# Calculated volume per atom and formation energy of crystals of space group I-4m2 that contain selenium

Given below are volume per atom and formation energy of 13 crystals of space group I-4m2 that contain selenium, as calculated with PET-OMAD-S using UPET. The mean atomic mass is given by the chemical formula alone and was not calculated.

```
crystal    mean atomic mass (u)  volume per atom (Å³)  formation energy (eV/atom)
ZnPb4Se5                    129                34.312                     -0.3212
Hg5Te3Se2                   154                32.276                     -0.1532
SnPb4Se5                    134                31.815                     -0.2917
Hg5TeSe4                    145                29.964                     -0.1824
Cd5TeSe4                    101                29.303                     -0.5208
Cd2HgSe3                    110                28.358                     -0.4407
Hg5Se4S                     135                28.100                     -0.1955
Cd3Se2S                      88                26.961                     -0.5838
Mg4CdSe5                     60                26.558                     -1.0822
GeSb2Se4                     90                25.273                     -0.1660
ZrHfSe4                      98                24.916                     -1.1976
ZnHg2SeS2                   102                24.133                     -0.3781
Zn5TeSe4                     77                23.458                     -0.6060
```

The largest volume per atom is found for ZnPb4Se5 (34.312 Å³), the smallest for Zn5TeSe4 (23.458 Å³). Where the mean atomic mass is higher, the volume per atom is usually larger as well. Against this trend, the volume per atom of ZnHg2SeS2 (24.133 Å³) is smaller than that of Cd3Se2S (26.961 Å³), even though the mean atomic mass of ZnHg2SeS2 (102 u) is higher than that of Cd3Se2S (88 u). The volume per atom increases at each step down the group: Zn5TeSe4 23.458 Å³, Cd5TeSe4 29.303 Å³, Hg5TeSe4 29.964 Å³.